Table of elastic constant C44, maximum zone-centre phonon frequency without LO shift and transverse speed of sound for crystals that contain hafnium

For 13 crystals that contain hafnium, the elastic constant C44, maximum zone-centre phonon frequency without LO shift and transverse speed of sound were calculated with PET-OMAD-S, using UPET 0.3.1. The table collects the results. The column of mean atomic masses is derived from the formulas rather than computed.

```
crystal	structure	C44 (GPa)	mean atomic mass (u)	max. phonon at Γ, no LO shift (cm⁻¹)	transverse speed of sound (km/s)
HfV3C4	Pm-3m	140	47	790.8	4.543
HfNb3Si2C6	P3m1	33	49	827.8	3.113
Hf2TiNbN4	R3m	193	69	568.5	3.639
Hf2Nb3N5	R-3m	206	71	579.1	3.722
HfSnS4	I-4	11	71	374.8	1.319
ZrHf2C2N	P-3m1	183	81	643.5	3.836
HfGaNi2	Heusler	45	91	192.6	1.791
HfZnCu2	Heusler	57	93	193.9	1.818
HfTiGe2	R-3m	91	93	284.9	2.473
HfGeS	P4/nmm	68	94	293.6	2.849
Hf2AlC	R-3m	76	99	602.9	2.843
HfAlIrRu	F-43m	113	125	286.4	2.880
HfAgSn	P-62m	53	135	196.8	1.579
```

The highest maximum zone-centre phonon frequency without LO shift belongs to HfNb3Si2C6 (827.8 cm⁻¹), the lowest maximum zone-centre phonon frequency without LO shift to HfGaNi2 (192.6 cm⁻¹). There is a tendency for the maximum zone-centre phonon frequency without LO shift to be higher in crystals whose transverse speed of sound is higher.

HfZnCu2 and HfSnS4 go against the tendency. With 1.818 km/s against 1.319 km/s, the transverse speed of sound of HfZnCu2 is higher, while its maximum zone-centre phonon frequency without LO shift, 193.9 cm⁻¹, is lower than that of HfSnS4, 374.8 cm⁻¹. The 4 crystals that contain carbon have a mean maximum zone-centre phonon frequency without LO shift of 716.2 cm⁻¹, the others one of 330.1 cm⁻¹.